## Lattice parameter c, bulk modulus and shear modulus of crystals of space group C222_1 that contain phosphorus

The following table gives the lattice parameter c, bulk modulus and shear modulus of 6 crystals of space group C222_1 that contain phosphorus, as calculated with PBEsol in the unnamed plane-wave code.

| crystal | c (Å) | bulk modulus (GPa) | shear modulus (GPa) |
|---|---|---|---|
| Ga2CuPSeS | 5.41 | 81 | 39 |
| AlGa2AsP2 | 5.52 | 80 | 47 |
| AlGaInP3 | 5.59 | 79 | 42 |
| AlGaInSb2P | 6.03 | 57 | 30 |
| GaPO4 | 6.95 | 17 | 24 |
| AlPO4 | 7.09 | 11 | 28 |

The lattice parameter c was largest for AlPO4, at 7.09 Å, and smallest for Ga2CuPSeS, at 5.41 Å. Arranging the crystals by lattice parameter c gave the same sequence as arranging them by bulk modulus, read backwards, with no crystal out of place. Calculations of this kind did not establish whether all of these crystals could be made, and some of them existed only on paper.